For 18 crystals of space group P3m1, the mean nearest-neighbour distance and density were calculated with SevenNet-0 in SevenNet. The results are given below. Mean atomic masses are taken from the chemical formulas, not from the calculations.

```
crystal,mean atomic mass (u),mean nearest-neighbour distance (Å),density (g/cm³)
MgNiO2,28.75,2.1088,5.0
Mg4Zn3NiO8,30.00,1.9913,4.1
Sc2AlGaN4,30.33,1.9918,3.9
Si2GeC,35.20,2.0469,3.7
Si7Ge4SnC4,40.87,2.1239,4.4
LaAlO3,42.78,2.0318,5.0
SrAlGeH,47.06,2.1105,3.9
Si7Ge3Sn2,54.33,2.4324,3.9
Cu2SeS,59.53,2.3005,5.4
GaAlAs2,61.64,2.4842,4.3
GaIn2As2P,80.03,2.5293,5.0
GaBSb2,81.01,2.3908,5.9
GaAlSb2,85.06,2.6947,4.7
AlBiAsP,85.46,2.5487,5.1
Co7Ag2Sn2Bi,89.56,2.5595,10.2
Cu7Ag2Sn2Bi,92.25,2.6782,9.4
Cu5AuI6,106.34,2.6327,6.1
Hg2TeSe,151.94,2.7540,7.4
```

Co7Ag2Sn2Bi shows the highest density in the table (10.2 g/cm³). The lowest density belongs to Si2GeC (3.7 g/cm³). In general, a higher density goes with a higher mean atomic mass in this table. The tendency does not hold for MgNiO2 and Si7Ge3Sn2. Although MgNiO2 has a higher density (5.0 g/cm³ against 3.9 g/cm³), its mean atomic mass is lower (28.75 u against 54.33 u). With a volume per atom of 23.31 Å³, the atoms of Si7Ge3Sn2 occupy more space than those of MgNiO2, which need 9.50 Å³. This outweighs their larger mass and makes Si7Ge3Sn2 the less dense crystal. With density values of 5.0 g/cm³ and 5.1 g/cm³, MgNiO2 and AlBiAsP are close in density. Their mean atomic mass values, 28.75 u and 85.46 u, are not. The 3 crystals that contain bismuth have a mean density of 8.2 g/cm³, against 4.8 g/cm³ for the others.